The numbers below are calculated, not measured. They give density of states near the Fermi level and maximum atomic spin moment for 12 crystals that contain aluminium, from PBEsol runs in GPAW. The structures were relaxed first, with PBE. These calculations used them as they were.

```
crystal,DOS within 0.2 eV of the Fermi level (states/eV per atom),max. spin moment of an atom (μB)
TiAl2Cu (Imm2),0.88,0.000
Sc2AlRuO6 (R3),0.52,0.699
AlFe3 (Fm-3m),0.88,2.373
NbMn2AlS6 (R3),0.34,3.748
TiAl4W (F222),1.03,0.120
Mn2Al2GaPb (P4mm),0.40,2.113
Al2CoRh (P4/mmm),0.40,0.165
AlFeNiPt (F-43m),1.02,2.860
ScTi2AlO6 (P4/mmm),0.70,0.962
Al2CoCu (P-6m2),0.49,0.755
AlCoCuPt (P4mm),0.85,1.022
AlCo (Pmm2),0.81,1.234
```

The highest density of states near the Fermi level in the table belongs to TiAl4W (1.03 states/eV per atom). The lowest belongs to NbMn2AlS6 (0.34 states/eV per atom). Sorting by maximum atomic spin moment doesn't put the densities of states near the Fermi level in any clear order. Of these crystals, 3 contain titanium. Their mean density of states near the Fermi level is 0.87 states/eV per atom, against 0.63 states/eV per atom for the rest.